The table below lists the band gap and mean nearest-neighbour distance of 9 crystals of space group C2 that contain tellurium, calculated with PBEsol in the unnamed code. Unlike the other columns, the mean atomic mass comes from the formula alone, not from the calculations. As is usual for PBEsol, the calculated band gaps tend to be smaller than measured ones.

```
crystal,band gap (eV),mean atomic mass (u),mean nearest-neighbour distance (Å)
BeCu2GeTe2Se2,0.00,77.73,2.3547
AlAgSiTe2Se2,1.45,82.30,2.4380
Al2Ag2TeSe3,1.01,79.28,2.4829
Ga2Ag2TeSe3,0.22,89.96,2.4963
Cu5Sn2Te7,0.00,103.45,2.5707
GaFe2AgTe4,0.00,99.96,2.5747
Mg2Cd2HgTeSe4,0.88,91.75,2.6123
In2Ag2TeSe3,0.00,101.24,2.6259
Mg2Cd2HgTe3Se2,0.86,101.48,2.6580
```

Mg2Cd2HgTe3Se2 has the largest mean nearest-neighbour distance in the set, at 2.6580 Å, while the smallest mean nearest-neighbour distance belongs to BeCu2GeTe2Se2, at 2.3547 Å. On the whole, the larger the mean nearest-neighbour distance, the higher the mean atomic mass. Mg2Cd2HgTeSe4 goes against the trend when set beside Cu5Sn2Te7. Its mean nearest-neighbour distance is larger, 2.6123 Å against 2.5707 Å, while its mean atomic mass is lower, 91.75 u against 103.45 u. The mean nearest-neighbour distance climbs without a break along Al2Ag2TeSe3 2.4829 Å, Ga2Ag2TeSe3 2.4963 Å, In2Ag2TeSe3 2.6259 Å, where one element is replaced by the one below it in the periodic table.